Computed change in volume per atom and distance to the site's neighbours for point defects in crystals that contain antimony

For 6 point defects in crystals that contain antimony, the table gives the change in volume per atom and distance to the site's neighbours. The calculations used PET-OMat-S as implemented in UPET 0.3.1.

| crystal | crystal structure | defect | change in volume (%) | mean distance to neighbours (Å) |
|---|---|---|---|---|
| ScNiSb | half-Heusler | Au-doped, cell of 24 atoms | 3.11 | 2.776 |
| K2TaSbO6 | P4/mmm | 16.7% N | 2.40 | 2.046 |
| AlGa3Sb4 | Amm2 | 8.33% Pb | 2.33 | 2.947 |
| AlBSbN | R3m | 25% Zn | 0.96 | 2.182 |
| SrMgCuSb2 | P3m1 | Ge-doped, cell of 30 atoms | -1.32 | 2.623 |
| Al2SbAs | P-4m2 | Se-doped, cell of 32 atoms | -1.37 | 2.594 |

Across the table, the change in volume per atom does not predict the distance to the site's neighbours in any clear way. At 3.11 %, the change in volume per atom of Au-doped ScNiSb is the largest in the set. The change in volume per atom of Se-doped Al2SbAs is the smallest, at -1.37 %.